Using UPET with PET-OMat-S, the volume per atom, formation energy and density were calculated for 12 crystals that contain nickel, and the results are collected in the table below. The mean atomic mass does not come from the calculations, since it is fixed by the chemical formula.

| crystal | volume per atom (Å³) | formation energy (eV/atom) | mean atomic mass (u) | density (g/cm³) |
|---|---|---|---|---|
| MnFeCo2Ni2Pt2 (P4mm) | 12.49 | -0.1258 | 92 | 12.238 |
| Co7NiSi8 (R3) | 10.91 | -0.5978 | 43 | 6.620 |
| Al3NiCu (P3m1) | 14.25 | -0.4330 | 41 | 4.736 |
| MgMn2Al4Ni (Pmmm) | 14.08 | -0.2288 | 38 | 4.436 |
| Ni3Pb2S2 (R-3m) | 18.22 | -0.3280 | 94 | 8.524 |
| Al2GaNi2 (P3m1) | 13.84 | -0.5552 | 48 | 5.785 |
| La2Ni2Sn (P4/mbm) | 22.52 | -0.5384 | 103 | 7.577 |
| Fe2Ni3Ru3 (Pmmm) | 12.19 | 0.1041 | 74 | 10.066 |
| Al4CoNi2Ru (Pmmm) | 12.35 | -0.6614 | 48 | 6.477 |
| NbNi (R-3m) | 14.91 | 0.1290 | 76 | 8.441 |
| InNi3Bi (P-6m2) | 16.70 | 0.0750 | 100 | 9.942 |
| MnZnNi2 (Pmmm) | 12.06 | -0.1683 | 59 | 8.181 |

Crystals with a higher density mostly have a higher mean atomic mass as well, although this is a tendency and not a strict rule. Fe2Ni3Ru3 departs from this tendency: its density is higher than that of La2Ni2Sn (10.066 g/cm³ against 7.577 g/cm³), yet its mean atomic mass is lower (74 u against 103 u). Although the atoms of La2Ni2Sn are heavier, it is the less dense of the two because they take up more room, with a volume per atom of 22.52 Å³ compared with 12.19 Å³ for Fe2Ni3Ru3. Density is the mean atomic mass divided by the volume per atom, so the larger volume explains the result. MnFeCo2Ni2Pt2 has the highest density in the table (12.238 g/cm³), while the lowest density belongs to MgMn2Al4Ni (4.436 g/cm³). If the table is split, the 4 crystals that contain aluminium give a mean density of 5.359 g/cm³, and the remaining crystals give 8.949 g/cm³.